Calculated with HSEsol in the unnamed code, the density of states near the Fermi level and mean nearest-neighbour distance of 12 crystals of two elements are summarized in the following table.

```
crystal	structure	DOS within 0.2 eV of the Fermi level (states/eV per atom)	mean nearest-neighbour distance (Å)
AlRu	CsCl type	0.611	2.559
NiMo	Pmma	0.610	2.544
CoW	Pmma	0.610	2.541
Cu3Ir	P6_3/mmc	0.516	2.568
Al3Mo4	P6/mmm	0.466	2.524
Ni3Mo	Pmmn	0.445	2.433
Ti4Al3	P6/mmm	0.408	2.543
MoAs	Pnma	0.335	2.515
VSi2	Cmcm	0.293	2.426
MoB	I4_1/amd	0.265	2.073
VCo	CsCl type	0.247	2.488
CoSi	CsCl type	0.086	2.371
```

- At 2.568 Å, the mean nearest-neighbour distance of Cu3Ir is the largest in the table. That of MoB, 2.073 Å, is the smallest.
- Across the table, mean nearest-neighbour distance and density of states near the Fermi level broadly rise together.
- One departure from this trend involves Ti4Al3 and Al3Mo4: although the mean nearest-neighbour distance of Ti4Al3 is larger (2.543 Å versus 2.524 Å), its density of states near the Fermi level, 0.408 states/eV per atom, is lower than that of Al3Mo4, 0.466 states/eV per atom.
- Likewise, MoAs shows a larger mean nearest-neighbour distance than Ni3Mo (2.515 Å and 2.433 Å, respectively) but a density of states near the Fermi level that is lower (0.335 states/eV per atom against 0.445 states/eV per atom).